Each row holds one of 7 point defects in crystals that contain indium, together with its distance to the site's neighbours, gap between filled and empty levels and change in volume per atom. The values come from HSE06 calculations run in the unnamed plane-wave code.

| crystal | crystal structure | defect | mean distance to neighbours (Å) | gap between filled and empty levels (eV) | change in volume (%) |
|---|---|---|---|---|---|
| Na3InP2O8 | C2/m | Si-doped, cell of 56 atoms | 1.63 | 2.02 | 0.68 |
| GaInO3 | P6_3/mmc | 25% Al | 1.89 | 3.33 | -1.39 |
| InAgO2 | R-3m | Al-doped, cell of 28 atoms | 1.96 | 1.78 | -4.06 |
| In7As4P3 | R3 | O-doped, cell of 28 atoms | 2.30 | 0.00 | -2.55 |
| InP | wurtzite | Nb-doped, cell of 36 atoms | 2.49 | 0.98 | -0.29 |
| InAs | wurtzite | Ga-doped, cell of 36 atoms | 2.50 | 0.43 | -1.16 |
| GaInCuAgSe4 | I-4 | Cd-doped, cell of 32 atoms | 2.66 | 0.00 | 3.16 |

The 3 crystals that contain oxygen have a mean gap between filled and empty levels of 2.38 eV. For the others, the mean is 0.35 eV. Sorting by gap between filled and empty levels brings out a trend: the distance to the site's neighbours is mostly smaller where the gap between filled and empty levels is larger, even if not in every case. For Ga-doped InAs and O-doped In7As4P3 the tendency is reversed: gap between filled and empty levels 0.43 eV against 0.00 eV, distance to the site's neighbours 2.50 Å against 2.30 Å, so Ga-doped InAs has the larger gap between filled and empty levels but the larger distance to the site's neighbours.